Crystals of space group R-3m: mean nearest-neighbour distance, Fermi velocity and density of states near the Fermi level

Below you'll find mean nearest-neighbour distance, Fermi velocity and density of states near the Fermi level for 13 crystals of space group R-3m. These are calculated values. I used VASP with PBEsol.

| crystal | mean nearest-neighbour distance (Å) | mean Fermi velocity (×10⁵ m/s) | DOS within 0.2 eV of the Fermi level (states/eV per atom) |
|---|---|---|---|
| ZnCuO2 | 2.1195 | 2.4 | 0.6 |
| TiCuO2 | 1.9005 | 3.0 | 0.6 |
| TiGe | 2.7227 | 3.7 | 0.9 |
| VSnN2 | 2.1722 | 4.6 | 0.4 |
| ScGaAs2 | 2.6760 | 5.1 | 0.4 |
| Ga2SbCl | 2.8376 | 5.6 | 0.5 |
| Ta2GeC | 2.3231 | 5.7 | 0.6 |
| SrHfSb2 | 2.9962 | 6.3 | 0.2 |
| CdSnAs2 | 2.8159 | 7.9 | 0.5 |
| LiBi | 3.0321 | 9.6 | 0.4 |
| InSb | 3.0193 | 10.1 | 0.6 |
| Ag2Bi | 2.8788 | 10.7 | 0.3 |
| CuBi | 2.7611 | 12.0 | 0.5 |

TiCuO2 has the smallest mean nearest-neighbour distance here, 1.9005 Å. At the other end is LiBi, with 3.0321 Å. There is a rough trend. A larger mean nearest-neighbour distance mostly comes with a higher Fermi velocity.

The trend breaks for SrHfSb2 and CuBi. Their mean nearest-neighbour distances are 2.9962 Å and 2.7611 Å, their Fermi velocities 6.3 ×10⁵ m/s and 12.0 ×10⁵ m/s. So SrHfSb2 has the larger mean nearest-neighbour distance but a lower Fermi velocity. Likewise for TiGe and Ta2GeC. For TiGe the mean nearest-neighbour distance is 2.7227 Å, for Ta2GeC it is 2.3231 Å. So TiGe has the larger mean nearest-neighbour distance. But the Fermi velocity of TiGe (3.7 ×10⁵ m/s) is lower than that of Ta2GeC (5.7 ×10⁵ m/s).